### Mean nearest-neighbour distance, minimum direct gap and electron affinity of films with (11-20) faces that contain oxygen

Below are the mean nearest-neighbour distance, minimum direct gap and electron affinity for 12 films with (11-20) faces that contain oxygen, calculated with LDA as implemented in VASP.

```
crystal,crystal structure,film,mean nearest-neighbour distance (Å),minimum direct gap (eV),electron affinity (eV)
CaZrO3(11-20),P3m1,7.1 Å,2.0366,3.7,1.310
ScInO3(11-20),R3c,5.4 Å,2.0245,2.2,4.092
MgSnO3(11-20),R-3,7.9 Å,1.9899,1.4,5.691
NaNbO3(11-20),R3c,10.8 Å,1.9536,2.6,4.260
MgZn2CdO4(11-20),P3m1,8.2 Å,1.9327,1.3,4.786
Li2NbBiO6(11-20),R-3,5.1 Å,1.9215,1.3,5.790
Mg3ZnO4(11-20),P3m1,8.0 Å,1.9089,2.3,3.330
LiGaO2(11-20),R-3m,4.3 Å,1.8779,2.1,3.764
MgZnO2(11-20),R3m,4.8 Å,1.8736,2.0,3.763
ScZnAlO4(11-20),R3m,4.8 Å,1.8540,3.0,3.098
ScInCu2O4(11-20),P-3m1,6.4 Å,1.8536,0.7,4.175
Li2ZrMoO6(11-20),R-3,5.1 Å,1.8072,3.5,3.812
```

On the whole, a larger electron affinity goes along with a smaller minimum direct gap in this set. The trend breaks for NaNbO3(11-20) relative to MgZnO2(11-20), where a larger electron affinity (4.260 eV rather than 3.763 eV) comes with a minimum direct gap that is larger, namely 2.6 eV rather than 2.0 eV. The minimum direct gap spans from 0.7 eV for ScInCu2O4(11-20) up to 3.7 eV for CaZrO3(11-20).